The table below lists the surface energy and mean nearest-neighbour distance of 17 films that contain aluminium, calculated with PET-OMAD-S in UPET.

```json
[
  {"crystal": "AlInP2(11-20)", "crystal structure": "P3m1", "film": "8.0 Å", "surface energy (J/m²)": 0.725, "mean nearest-neighbour distance (Å)": 2.3846},
  {"crystal": "Al2GaP3(100)", "crystal structure": "I-4m2", "film": "5.8 Å", "surface energy (J/m²)": 1.017, "mean nearest-neighbour distance (Å)": 2.3346},
  {"crystal": "AlRu(110)", "crystal structure": "CsCl type", "film": "16.8 Å", "surface energy (J/m²)": 2.348, "mean nearest-neighbour distance (Å)": 2.5641},
  {"crystal": "AlGa2N3(10-10)", "crystal structure": "P-3m1", "film": "5.2 Å", "surface energy (J/m²)": 2.856, "mean nearest-neighbour distance (Å)": 1.8810},
  {"crystal": "GaAlSb2(11-20)", "crystal structure": "R3m", "film": "8.8 Å", "surface energy (J/m²)": 0.559, "mean nearest-neighbour distance (Å)": 2.6457},
  {"crystal": "Al2GaAs2N(100)", "crystal structure": "Imm2", "film": "3.8 Å", "surface energy (J/m²)": 0.535, "mean nearest-neighbour distance (Å)": 2.0295},
  {"crystal": "Al5GaN6(10-10)", "crystal structure": "P31m", "film": "14.1 Å", "surface energy (J/m²)": 2.349, "mean nearest-neighbour distance (Å)": 1.8653},
  {"crystal": "Al2In3As5(100)", "crystal structure": "Imm2", "film": "6.3 Å", "surface energy (J/m²)": 0.630, "mean nearest-neighbour distance (Å)": 2.5214},
  {"crystal": "AlGa2In3As3P3(010)", "crystal structure": "Cm", "film": "18.3 Å", "surface energy (J/m²)": 0.513, "mean nearest-neighbour distance (Å)": 2.4461},
  {"crystal": "AlGaInAs3(11-20)", "crystal structure": "P3m1", "film": "8.2 Å", "surface energy (J/m²)": 0.603, "mean nearest-neighbour distance (Å)": 2.4732},
  {"crystal": "Hf2Al3(100)", "crystal structure": "Fdd2", "film": "9.5 Å", "surface energy (J/m²)": 1.854, "mean nearest-neighbour distance (Å)": 2.7115},
  {"crystal": "La2Al2I(11-20)", "crystal structure": "P6_3/mmc", "film": "6.5 Å", "surface energy (J/m²)": 0.770, "mean nearest-neighbour distance (Å)": 2.9520},
  {"crystal": "TiAl(11-20)", "crystal structure": "WC type", "film": "8.5 Å", "surface energy (J/m²)": 1.660, "mean nearest-neighbour distance (Å)": 2.6879},
  {"crystal": "Al2AsP(010)", "crystal structure": "Cm", "film": "6.0 Å", "surface energy (J/m²)": 0.935, "mean nearest-neighbour distance (Å)": 2.3664},
  {"crystal": "AlGaO3(11-20)", "crystal structure": "R-3", "film": "7.3 Å", "surface energy (J/m²)": 1.720, "mean nearest-neighbour distance (Å)": 1.8468},
  {"crystal": "LaAl3Au(100)", "crystal structure": "I4mm", "film": "6.5 Å", "surface energy (J/m²)": 1.135, "mean nearest-neighbour distance (Å)": 2.6714},
  {"crystal": "Al2SbAs(11-20)", "crystal structure": "P3m1", "film": "4.2 Å", "surface energy (J/m²)": 0.559, "mean nearest-neighbour distance (Å)": 2.4670}
]
```

No clear trend linked the surface energy to the mean nearest-neighbour distance in this set of crystals.